# Crystals of space group P-6m2: calculated density, minimum direct gap, mean nearest-neighbour distance and formation energy

For 7 crystals of space group P-6m2 we calculated the density, minimum direct gap, mean nearest-neighbour distance and formation energy with optB86b-vdW, using VASP, and the results are collected in the table below.

| crystal | density (g/cm³) | minimum direct gap (eV) | mean nearest-neighbour distance (Å) | formation energy (eV/atom) |
|---|---|---|---|---|
| AlBN2 | 2.459 | 2.3 | 1.6631 | -0.5662 |
| Mg2ZnO3 | 3.973 | 2.4 | 2.0153 | -2.4529 |
| Ca2ZnO3 | 3.600 | 1.7 | 2.2215 | -2.5118 |
| GaInS2 | 4.283 | 1.0 | 2.4476 | -0.6601 |
| WMoSe2S2 | 7.245 | 0.6 | 2.4776 | -0.7934 |
| GaInSe2 | 5.203 | 0.4 | 2.5629 | -0.5051 |
| GaInTe2 | 5.485 | 0.3 | 2.7019 | -0.2880 |

Of all the crystals listed, GaInTe2 has the largest mean nearest-neighbour distance (2.7019 Å) and AlBN2 the smallest (1.6631 Å). The mean nearest-neighbour distance tends to run against the minimum direct gap, being smaller for most crystals whose minimum direct gap is larger.

A counterexample is Mg2ZnO3, whose minimum direct gap (2.4 eV) is larger than that of AlBN2 (2.3 eV) but whose mean nearest-neighbour distance (2.0153 Å) is larger than the value for AlBN2 (1.6631 Å). Each step down the group increases the mean nearest-neighbour distance, as the series GaInS2 2.4476 Å, GaInSe2 2.5629 Å, GaInTe2 2.7019 Å shows.